**A table of computed elastic constant C11, mean nearest-neighbour distance, longitudinal speed of sound and density for crystals that contain oxygen**

Computed values of the elastic constant C11, mean nearest-neighbour distance, longitudinal speed of sound and density are given for 13 crystals that contain oxygen. We used MACE-MPA-0+D3(BJ) within MACE 0.3.16.

| crystal | C11 (GPa) | mean nearest-neighbour distance (Å) | longitudinal speed of sound (km/s) | density (g/cm³) |
|---|---|---|---|---|
| Al4As3PO16 (I-4) | 37 | 1.68 | 4.1 | 2.64 |
| LuYAl2O6 (P-3m1) | 246 | 1.93 | 7.0 | 5.97 |
| LiNbO3 (R3c) | 186 | 1.93 | 6.2 | 4.54 |
| AlInO3 (R-3) | 341 | 1.94 | 7.3 | 5.94 |
| HfAl2SnO6 (P4/mmm) | 328 | 1.98 | 7.0 | 7.31 |
| Y2GaInO6 (P-6m2) | 227 | 2.07 | 6.6 | 5.63 |
| LaGaO3 (cubic perovskite) | 326 | 2.10 | 6.8 | 7.25 |
| TiPbBi2O6 (R3) | 147 | 2.11 | 3.4 | 8.44 |
| BaSr2Ti4PbO12 (P4/mmm) | 327 | 2.13 | 7.2 | 6.09 |
| LaScIn2O6 (P-3m1) | 210 | 2.16 | 6.0 | 5.85 |
| ScBi3O6 (R3) | 163 | 2.21 | 4.0 | 8.37 |
| Ba2TaBiO6 (Fm-3m) | 259 | 2.25 | 5.2 | 7.79 |
| TiPbSeO2 (P4/mmm) | 241 | 2.27 | 4.9 | 7.51 |

Among these crystals, the elastic constant C11 is highest for AlInO3 (341 GPa). It is lowest for Al4As3PO16 (37 GPa). Crystals with a higher longitudinal speed of sound tend to have a higher elastic constant C11. The trend is not strict. LiNbO3 and TiPbSeO2 form an exception. LiNbO3 leads in longitudinal speed of sound, with 6.2 km/s against 4.9 km/s. Its elastic constant C11 is lower nonetheless, with 186 GPa against 241 GPa. Y2GaInO6 and Ba2TaBiO6 form one more exception. The higher longitudinal speed of sound belongs to Y2GaInO6 (6.6 km/s, compared with 5.2 km/s for Ba2TaBiO6). The elastic constant C11 of Y2GaInO6, at 227 GPa, is lower than the 259 GPa found for Ba2TaBiO6.